Computed substitution energy and maximum gap near the Fermi level of point defects in crystals that contain barium

The table lists the substitution energy and maximum gap near the Fermi level of 13 point defects in crystals that contain barium, calculated with PBE in VASP.

| crystal | crystal structure | defect | substitution energy (eV) | max. gap near the Fermi level (eV) |
|---|---|---|---|---|
| BaZrO3 | I4/mcm | Sb-doped, cell of 30 atoms | 7.0 | 1.82 |
| Ba2ScTaO6 | Amm2 | P-doped, cell of 30 atoms | 6.4 | 1.17 |
| BaSrTi2O6 | P4mm | Na-doped, cell of 40 atoms | 4.4 | 1.95 |
| Ba3Zr2HfO9 | P4/mmm | Pb-doped, cell of 30 atoms | 4.0 | 3.35 |
| BaMgSe2 | R-3m | As-doped, cell of 28 atoms | 2.5 | 1.05 |
| BaSr2Ti3O9 | P-3m1 | V-doped, cell of 45 atoms | 2.3 | 1.42 |
| BaSrCa2N2Cl2 | R3m | Se-doped, cell of 32 atoms | 1.8 | 1.86 |
| BaSeS | Cc | As-doped, cell of 24 atoms | 1.3 | 0.29 |
| BaTiO3 | R3m | Nb-doped, cell of 35 atoms | 1.2 | 1.94 |
| Ba2NaCu2AgO4 | P-1 | Pd-doped, cell of 30 atoms | 1.0 | 1.44 |
| Ba2SnO4 | Pbam | Ga-doped, cell of 28 atoms | 0.9 | 2.45 |
| BaNaPdH3 | P6_3/mmc | Li-doped, cell of 36 atoms | -0.2 | 1.38 |
| BaSnO3 | cubic perovskite | V-doped, cell of 40 atoms | -1.9 | 1.12 |

In this set the maximum gap near the Fermi level does not follow the substitution energy in any clear way. The mean maximum gap near the Fermi level is 1.85 eV over the 9 crystals that contain oxygen and 1.15 eV over the others.

Defect energies refer to neutral defects, with atoms exchanged with the pure elements.